The transverse speed of sound, Poisson's ratio and longitudinal speed of sound below are computed values. We got them with PBEsol in VASP 6.6.1, for 12 crystals that contain hafnium. The mean atomic mass is here for reference. It's fixed by the formula, not computed.

| crystal | structure | transverse speed of sound (km/s) | mean atomic mass (u) | Poisson's ratio | longitudinal speed of sound (km/s) |
|---|---|---|---|---|---|
| HfAg | P4/nmm | 2.152 | 143.18 | 0.3080 | 4.09 |
| Hf2NiPtSn2 | R3m | 2.515 | 141.36 | 0.2800 | 4.55 |
| HfN | zinc blende | 2.816 | 96.25 | 0.3148 | 5.42 |
| Hf2N2O | Cmc2_1 | 1.811 | 80.20 | 0.3838 | 4.17 |
| Hf3TiN4 | Pm-3m | 3.845 | 79.92 | 0.2443 | 6.61 |
| Zr2Hf3N5 | I4/mmm | 3.807 | 78.80 | 0.2561 | 6.65 |
| Hf2Nb2PC2N | I4/mmm | 3.853 | 76.47 | 0.2472 | 6.65 |
| HfSnS4 | Pc | 2.607 | 70.91 | 0.3006 | 4.88 |
| SrHf2SnO6 | P4/mmm | 3.440 | 65.93 | 0.2757 | 6.18 |
| HfTiCN | P3m1 | 3.998 | 63.09 | 0.2510 | 6.93 |
| HfTi3Ni4Si4 | P-43m | 3.912 | 55.77 | 0.2569 | 6.84 |
| HfSi2SnO8 | Immm | 4.447 | 40.11 | 0.2757 | 7.99 |

The Poisson's ratio and the transverse speed of sound mostly pull in opposite directions. The crystals with the higher Poisson's ratio tend to have the lower transverse speed of sound. But look at HfSi2SnO8 and Hf3TiN4. HfSi2SnO8 has the higher Poisson's ratio, 0.2757 against 0.2443. Yet its transverse speed of sound is higher: 4.447 km/s against 3.845 km/s. The Poisson's ratio of Hf2NiPtSn2 is 0.2800. For HfSi2SnO8 it's 0.2757. Almost the same. But the transverse speed of sound is 2.515 km/s for one and 4.447 km/s for the other. For the Poisson's ratio, the two ends are Hf2N2O at 0.3838 and Hf3TiN4 at 0.2443. Split the table. The 3 crystals that contain titanium have a mean Poisson's ratio of 0.2507. The others have 0.2935.